Computed band gaps for crystals that contain phosphorus

For 14 crystals that contain phosphorus, the band gaps come from calculations with PW91 in ABINIT 10.8.3. The table collects them. Relaxation of the structures was done earlier, with PBEsol. The formula alone gives the mean atomic mass. No calculation was needed for it.

| crystal | band gap (eV) | mean atomic mass (u) |
|---|---|---|
| Ga3P2N (Cmc2_1) | 1.613 | 47.5 |
| AlInP2 (Cm) | 1.600 | 50.9 |
| GaAlP2 (R3m) | 1.583 | 39.7 |
| GaAlP2 (Cm) | 1.530 | 39.7 |
| Al3In2As2P3 (R3m) | 1.411 | 55.3 |
| AlInP2 (R3m) | 1.382 | 50.9 |
| Ga3AsPN (P2_1) | 1.236 | 54.8 |
| GaIn2P3 (I-4m2) | 0.812 | 65.4 |
| AlIn3As2P2 (Cm) | 0.613 | 72.9 |
| AlBP2 (R3m) | 0.474 | 24.9 |
| B2PN (P3m1) | 0.310 | 16.7 |
| AlSbP2 (Cm) | 0.000 | 52.7 |
| CoWP (Pnma) | 0.000 | 91.2 |
| Ga2PN (P3m1) | 0.000 | 46.1 |

In this table, the mean atomic mass and the band gap show no clear relation.